### Bulk modulus, shear modulus and transverse speed of sound for a set of crystals that contain tin

This section collects bulk modulus, shear modulus and transverse speed of sound for 16 crystals that contain tin. The values are results of MACE-MPA-0+D3(BJ) calculations carried out with MACE. It should be kept in mind that these calculations do not establish whether each crystal can actually be made. Some are known only as computed structures.

| crystal | structure | bulk modulus (GPa) | shear modulus (GPa) | transverse speed of sound (km/s) |
|---|---|---|---|---|
| Cs2Sn2I3Br3 | Pmmm | 20 | 9.25 | 1.46 |
| Ge2SnS6 | C2 | 28 | 14.75 | 2.04 |
| Sn4TeSeS6 | R3m | 45 | 25.39 | 2.26 |
| ZnSnAsP | I2_12_12_1 | 74 | 29.17 | 2.40 |
| ZnSnAsP | Cc | 75 | 29.72 | 2.43 |
| Zr2HfSnO8 | C222 | 159 | 31.93 | 2.34 |
| Zn4SiSnO8 | F-43m | 168 | 46.84 | 2.84 |
| SiGeSnN4 | P2_1/m | 169 | 54.90 | 3.32 |
| ZrPtSn | half-Heusler | 149 | 55.53 | 2.30 |
| Sr2ZrSnO6 | Amm2 | 143 | 63.57 | 3.35 |
| HfSi2SnO8 | P2 | 192 | 76.41 | 3.56 |
| Ba3ZrSn2O9 | Cmmm | 143 | 86.04 | 3.59 |
| SiSnC2 | P-4m2 | 155 | 86.62 | 3.98 |
| HfGeSn2O8 | P2/m | 195 | 96.71 | 3.64 |
| HfGe2SnO8 | Cmm2 | 195 | 102.73 | 3.77 |
| SiGeSn2O8 | P2_1 | 213 | 118.79 | 4.39 |

When the crystals are compared pairwise, the one with the higher transverse speed of sound mostly has the higher shear modulus too. An exception is found in ZnSnAsP (Cc) and ZrPtSn. The transverse speed of sound is 2.43 km/s for ZnSnAsP (Cc) and 2.30 km/s for ZrPtSn, so ZnSnAsP (Cc) has the higher transverse speed of sound, while its shear modulus, 29.72 GPa, is lower than that of ZrPtSn, 55.53 GPa. If the table is split into the 5 crystals that contain silicon and the remainder, the mean transverse speed of sound is 3.62 km/s in the first group and 2.69 km/s in the second.